### Calculated degree of spin polarisation near the Fermi level and maximum atomic spin moment, crystals that contain cobalt

The table below lists the degree of spin polarisation near the Fermi level and maximum atomic spin moment of 12 crystals that contain cobalt, all calculated with r2SCAN in Quantum ESPRESSO 7.5. Before these runs, the structures had been relaxed using PBEsol.

| crystal | degree of spin polarisation (%) | max. spin moment of an atom (μB) |
|---|---|---|
| LaCo2P2 (I4/mmm) | 24.50 | 0.641 |
| Co3Ir (Pmm2) | 38.62 | 2.042 |
| MnFeCo2 (P2/m) | 39.34 | 3.348 |
| MnCoNi2 (Pmmm) | 47.75 | 3.585 |
| FeCoNiPt (Pmmm) | 48.40 | 3.305 |
| Mn2Fe2CoNi3 (P4mm) | 51.11 | 3.494 |
| CoNiCu (Cm) | 67.82 | 2.028 |
| CoNiSi (half-Heusler) | 69.13 | 1.754 |
| CoNi2 (CdI2 type) | 74.16 | 2.023 |
| CoNi3 (P6_3/mmc) | 80.57 | 2.124 |
| MnCo2Si (Heusler) | 89.73 | 3.249 |
| Cs2NaCoF6 (Fm-3m) | 100.00 | 3.123 |

- No clear relation between the degree of spin polarisation near the Fermi level and the maximum atomic spin moment was seen in this table.
- The degree of spin polarisation near the Fermi level ranged from 24.50 % for LaCo2P2 up to 100.00 % for Cs2NaCoF6.
- Similar degree of spin polarisation near the Fermi level did not mean similar maximum atomic spin moment here. For Co3Ir and MnFeCo2 the degree of spin polarisation near the Fermi level was 38.62 % and 39.34 %, while the maximum atomic spin moment was 2.042 μB and 3.348 μB.